**Crystals of space group P4/mmm: density, mean nearest-neighbour distance and maximum atomic spin moment**

Calculated values of density, mean nearest-neighbour distance and maximum atomic spin moment for 10 crystals of space group P4/mmm are collected in the table. The calculations used HSE06 in the unnamed code. Unlike the other columns, the mean atomic mass comes from the formula, not from the calculations.

```
crystal    density (g/cm³)  mean atomic mass (u)  mean nearest-neighbour distance (Å)  max. spin moment of an atom (μB)
NiPt                 15.54                126.89                               2.6505                               1.3
HfVCo2               10.00                 86.82                               2.6561                               1.6
VAu3                 15.73                160.46                               2.8191                               2.3
CoNiPt2              15.36                126.95                               2.6490                               2.4
VAg3                  8.99                 93.64                               2.8731                               2.6
FeNiPt2              15.21                126.17                               2.6656                               3.7
CaYFe2O5              4.87                 35.63                               2.0906                               3.9
BaYFe2O5              6.03                 46.44                               2.1265                               3.9
SrYFe2O5              5.48                 40.91                               2.1045                               3.9
Gd4BiSbC4             8.09                100.78                               2.6084                               7.0
```

With 7.0 μB, Gd4BiSbC4 has the largest maximum atomic spin moment in the table, while NiPt has the smallest, 1.3 μB. A tendency is clear: where the density is higher, the maximum atomic spin moment is mostly smaller. Against the trend, the maximum atomic spin moment of CoNiPt2 (2.4 μB) is larger than that of HfVCo2 (1.6 μB), even though the density of CoNiPt2 is higher, 15.36 g/cm³ against 10.00 g/cm³. A mean maximum atomic spin moment of 2.2 μB belongs to the 3 crystals that contain vanadium. For the remaining crystals it is 3.7 μB.